This table covers 9 point defects in crystals that contain oxygen. It shows maximum atomic spin moment and maximum gap near the Fermi level. Each value is a PBE result from GPAW 26.7.0. The structures were relaxed beforehand with r2SCAN, a different method.

```
crystal	crystal structure	defect	max. spin moment of an atom (μB)	max. gap near the Fermi level (eV)
In2O3	R-3c	25% Cd	0.1	1.059
HfGe3O8	Cmmm	12.5% N	0.3	1.122
Zr2HfTiO8	C222	12.5% N	0.3	1.488
Na3SbO4	P-43n	Sn-doped, cell of 32 atoms	0.1	2.343
Y2TaNbO8	C2	Hf-doped, cell of 24 atoms	0.6	3.125
Rb3TaO8	I-42m	Rb vacancy (8-fold site), cell of 23 atoms	0.1	3.335
ZrHf3O8	I-42m	Cu-doped, cell of 24 atoms	0.4	3.552
SiGeO4	C2	12.5% Al	0.1	4.098
SiO2	C2	4.17% N	0.3	4.160
```

Compare maximum atomic spin moment with maximum gap near the Fermi level. No clear pattern emerges in this table. At the top of the range is SiO2 with 4.17% N, with the largest maximum gap near the Fermi level: 4.160 eV. At the bottom is In2O3 with 25% Cd, with 1.059 eV.